The shear modulus, elastic constant C13 and density shown for these 15 crystals of space group P6_3/mmc are calculated values, obtained with PBEsol in GPAW 26.7.0.

\begin{tabular}{lrrr}
\hline
crystal & shear modulus (GPa) & C13 (GPa) & density (g/cm³) \\
\hline
Ca & 8 & 6.94 & 1.64 \\
Mg & 19 & 21.69 & 1.80 \\
KLiS & 21 & 15.49 & 1.94 \\
MgCl2 & 11 & 13.44 & 2.07 \\
Na3Sb & 13 & 4.57 & 2.75 \\
Cs2S & 8 & 7.93 & 4.53 \\
BaLiAs & 29 & 23.65 & 4.55 \\
Cs2Te & 7 & 4.26 & 4.73 \\
Cs2Se & 7 & 6.14 & 4.82 \\
KHgSb & 15 & 7.83 & 5.94 \\
NaHgSb & 13 & 9.19 & 6.72 \\
TiAlMo2C2 & 140 & 146.03 & 6.77 \\
NaAuSe & 11 & 14.88 & 7.29 \\
Ta2Al3Pt & 114 & 121.83 & 11.53 \\
Ta2Al3Ir & 113 & 134.39 & 11.59 \\
\hline
\end{tabular}

Splitting the table helps: the 3 entries that contain aluminium average 122 GPa in shear modulus, the remaining ones 14 GPa. As a rule, though not without exceptions, the shear modulus is higher where the elastic constant C13 is higher. Cs2S and Na3Sb do not fit the pattern. The elastic constant C13 of Cs2S, 7.93 GPa, is higher than that of Na3Sb, 4.57 GPa, but its shear modulus is lower: 8 GPa versus 13 GPa.